### Results for crystals of three elements: Young's modulus, Debye temperature and effective electron mass

The following 9 crystals of three elements were calculated with PBEsol in the unnamed code, and the table gives their Young's modulus, Debye temperature and effective electron mass.

```json
[
  {"crystal": "In4Te5O", "structure": "Cm", "Young's modulus (GPa)": 27, "elastic Debye temperature (K)": 142.22, "electron mass (mₑ)": 0.1},
  {"crystal": "Zr2SnO6", "structure": "C2", "Young's modulus (GPa)": 14, "elastic Debye temperature (K)": 173.83, "electron mass (mₑ)": 0.9},
  {"crystal": "MgZn4S5", "structure": "Imm2", "Young's modulus (GPa)": 79, "elastic Debye temperature (K)": 348.24, "electron mass (mₑ)": 0.2},
  {"crystal": "Sr3V2O8", "structure": "R-3m", "Young's modulus (GPa)": 96, "elastic Debye temperature (K)": 392.45, "electron mass (mₑ)": 2.0},
  {"crystal": "Ru3OsAs8", "structure": "C2/m", "Young's modulus (GPa)": 289, "elastic Debye temperature (K)": 465.45, "electron mass (mₑ)": 0.7},
  {"crystal": "MgZnF4", "structure": "I4_1md", "Young's modulus (GPa)": 112, "elastic Debye temperature (K)": 480.24, "electron mass (mₑ)": 0.5},
  {"crystal": "LiTaO2", "structure": "P6_3/mmc", "Young's modulus (GPa)": 280, "elastic Debye temperature (K)": 535.14, "electron mass (mₑ)": 1.4},
  {"crystal": "ScInN2", "structure": "Pmmn", "Young's modulus (GPa)": 287, "elastic Debye temperature (K)": 604.54, "electron mass (mₑ)": 0.8},
  {"crystal": "B3As2N", "structure": "Cmc2_1", "Young's modulus (GPa)": 391, "elastic Debye temperature (K)": 855.92, "electron mass (mₑ)": 0.4}
]
```

At the upper end of the Debye temperature range is B3As2N with 855.92 K. At the lower end is In4Te5O with 142.22 K. There is a tendency for the Debye temperature to be higher in crystals whose Young's modulus is higher, with some exceptions. Ru3OsAs8 and LiTaO2 do not follow this tendency. Ru3OsAs8 has the higher Young's modulus (289 GPa against 280 GPa), but its Debye temperature (465.45 K) is lower than that of LiTaO2 (535.14 K).